We calculated the c-axis Drude plasma energy, elastic constant C44 and Debye temperature of 6 crystals that contain silver with PBEsol, using GPAW 26.7.0. The results are given in the table.

| crystal | structure | c-axis Drude plasma energy (eV) | C44 (GPa) | elastic Debye temperature (K) |
|---|---|---|---|---|
| Li2Ag | P6/mmm | 6.8 | 10 | 252 |
| Al3Ag | P4/mmm | 7.9 | 40 | 392 |
| AlCu2Ag | P-3m1 | 7.0 | 46 | 329 |
| ZrAg | P4/nmm | 4.4 | 79 | 312 |
| AgRh3 | P4/mmm | 5.6 | 117 | 405 |
| AgRu3 | P4/mmm | 5.0 | 137 | 427 |

- Where the c-axis Drude plasma energy is higher, the elastic constant C44 is usually lower.
- The tendency does not hold for Al3Ag and Li2Ag. Although the c-axis Drude plasma energy of Al3Ag is higher (7.9 eV against 6.8 eV), its elastic constant C44 is higher (40 GPa against 10 GPa).
- Of all entries, Al3Ag has the highest c-axis Drude plasma energy (7.9 eV). ZrAg has the lowest (4.4 eV).